Density and Poisson's ratio of crystals of space group C2/m

Below are the density and Poisson's ratio of 12 crystals of space group C2/m. They come from PET-OMat-S calculations in UPET.

```
crystal        density (g/cm³)  Poisson's ratio
MgMnS2                     3.3             0.29
Sr3CdFe2O6                 5.4             0.27
SiGePb                     6.1             0.31
Zr7HfC8                    7.3             0.21
Zr7HfC6N2                  7.5             0.21
Al3NiPtRu                  9.0             0.33
Co3Ni                      9.0             0.26
FeNi2Mo2                   9.5             0.34
ZrHfN2                    10.4             0.25
NiCuAg2Au4Sn4             11.2             0.39
AgAuPd2                   13.0             0.36
Co2IrRu                   13.5             0.22
```

The density is highest for Co2IrRu, at 13.5 g/cm³, and lowest for MgMnS2, at 3.3 g/cm³. Poisson's ratio and density vary without a clear pattern across the table.